Phonon-limited resistivity at 300 K, Fermi velocity and electron mean free path at 300 K of crystals that contain tungsten

The phonon-limited resistivity at 300 K, Fermi velocity and electron mean free path at 300 K tabulated here were calculated for 14 crystals that contain tungsten. The calculations used PBEsol and were run in the unnamed plane-wave code.

```
crystal  structure  resistivity from phonons at 300 K (μΩ cm)  mean Fermi velocity (×10⁵ m/s)  electron mean free path at 300 K (nm)
TaW3          Cmmm                                       4.60                             7.5                                   23.7
TiW3          Cmmm                                       9.21                             4.7                                   10.3
TaVRuW       F-43m                                      22.56                             3.0                                   13.7
IrW         P4/mmm                                       7.23                             8.0                                   12.8
TaNb2W       F-43m                                       9.42                             6.1                                    5.8
TiTaAlW       P4mm                                      45.03                             2.9                                    4.8
AlWC2        P-6m2                                       8.38                             7.9                                   16.5
TaWC2         Pmm2                                      26.45                             3.7                                    3.6
VWN2          Imm2                                      13.15                             4.1                                    6.8
RhW         P4/mmm                                       6.81                             7.6                                   13.2
AlWMoC        P3m1                                      31.76                             3.5                                    4.6
WP       NiAs type                                      16.98                             7.1                                    6.2
VW       CsCl type                                       6.28                             6.0                                   10.7
TiTaW2        P4mm                                      17.02                             4.4                                    4.0
```

The phonon-limited resistivity at 300 K and the Fermi velocity broadly move in opposite directions: entries whose phonon-limited resistivity at 300 K is higher mostly have a Fermi velocity that is lower. An exception is IrW compared with TaW3: although the phonon-limited resistivity at 300 K of IrW is higher (7.23 μΩ cm against 4.60 μΩ cm), its Fermi velocity is higher (8.0 ×10⁵ m/s against 7.5 ×10⁵ m/s). Likewise, AlWC2 has a higher phonon-limited resistivity at 300 K than VW (8.38 μΩ cm and 6.28 μΩ cm respectively), whereas its Fermi velocity, at 7.9 ×10⁵ m/s, is higher than that of VW, at 6.0 ×10⁵ m/s. Among the crystals that contain titanium, 3 in all, the mean Fermi velocity comes to 4.0 ×10⁵ m/s, whereas the other entries give a mean of 5.9 ×10⁵ m/s. The Fermi velocity ranges from 2.9 ×10⁵ m/s for TiTaAlW up to 8.0 ×10⁵ m/s for IrW. Comparing WP with TiTaW2 shows that similar phonon-limited resistivities at 300 K (16.98 μΩ cm, 17.02 μΩ cm) can coexist with quite different Fermi velocities (7.1 ×10⁵ m/s, 4.4 ×10⁵ m/s).